This table gathers calculated values of maximum zone-centre phonon frequency without LO shift, lattice parameter a and minimum optical phonon frequency for 12 crystals of space group P3m1 that contain selenium. The calculations used PET-OMat-S+D3(BJ) and were run in UPET 0.3.1. The mean atomic mass is set by the formula, not by the calculations.

```
crystal      max. phonon at Γ, no LO shift (cm⁻¹)   a (Å)  mean atomic mass (u)  min. optical phonon at Γ (cm⁻¹)
In8Te4Se3S                                 230.58  4.1730                106.12                            11.44
Ga8TeSe7                                   295.27  3.8180                 77.39                            12.24
Al8Te2Se3S3                                457.92  3.7473                 50.26                            15.59
Ga2Tl2Se3S                                 264.01  3.9176                102.15                            16.81
Ga3InTeSe3                                 286.75  3.9011                 86.06                            17.35
Bi6TeSe5                                   166.49  4.2384                148.03                            18.21
Ga2TeSe                                    285.60  3.9427                 86.50                            20.00
Cd4TeSe3                                   193.29  4.4000                101.77                            20.85
Zn6Te2Se3S                                 315.38  4.0684                 76.37                            24.99
HfSnSe3S                                   320.14  3.7425                 94.36                            26.76
Mg3HgSeS3                                  376.40  4.0889                 56.08                            29.49
ZrTiSe2S2                                  338.14  3.5732                 60.19                            35.43
```

At the two ends of the lattice parameter a range sit Cd4TeSe3, with 4.4000 Å, and ZrTiSe2S2, with 3.5732 Å. The maximum zone-centre phonon frequency without LO shift and the lattice parameter a broadly move in opposite directions: where the maximum zone-centre phonon frequency without LO shift is higher, the lattice parameter a is mostly smaller. Mg3HgSeS3 and Ga8TeSe7 go against this trend: Mg3HgSeS3 has the higher maximum zone-centre phonon frequency without LO shift of the two (376.40 cm⁻¹ against 295.27 cm⁻¹), yet its lattice parameter a is larger (4.0889 Å against 3.8180 Å). The 8 crystals that contain tellurium have a mean lattice parameter a of 4.0361 Å, compared with 3.8306 Å for the rest.